Calculations with r2SCAN in the unnamed plane-wave code gave the density, formation energy and band gap of 12 crystals of space group I-42m shown in the table.

```
crystal,density (g/cm³),formation energy (eV/atom),band gap (eV)
Ba6AlGaO10,5.847,-2.6675,0.00
Ga4Sn3Pb,7.349,0.1670,0.00
AlNi2AgTe4,5.984,-0.1776,0.00
Ga4GeSn3,6.686,0.1729,0.00
AlCu2AgTe4,5.794,-0.2233,0.00
CdAg2SiTe4,5.698,-0.2215,0.64
VAg3O4,6.002,-1.2279,0.86
Mg2AlCuTe4,4.421,-0.7187,1.94
BaZr2PbO6,7.137,-3.1427,3.81
CaZr2PbO6,6.415,-3.1120,3.82
SrZr2PbO6,6.786,-3.1420,3.88
LaLuAl2O6,7.405,-3.5551,4.37
```

Series with one element changing down a group: CaZr2PbO6 3.82 eV, SrZr2PbO6 3.88 eV, BaZr2PbO6 3.81 eV. Band gap is not monotonic. The data show a general tendency for formation energy to fall as band gap rises. The tendency does not hold for CdAg2SiTe4 compared with Ba6AlGaO10. Although CdAg2SiTe4 has the larger band gap (0.64 eV, against 0.00 eV for Ba6AlGaO10), its formation energy of -0.2215 eV/atom is higher than the -2.6675 eV/atom of Ba6AlGaO10. Crystals that contain zirconium (3 entries) have a mean band gap of 3.84 eV, the others one of 0.87 eV.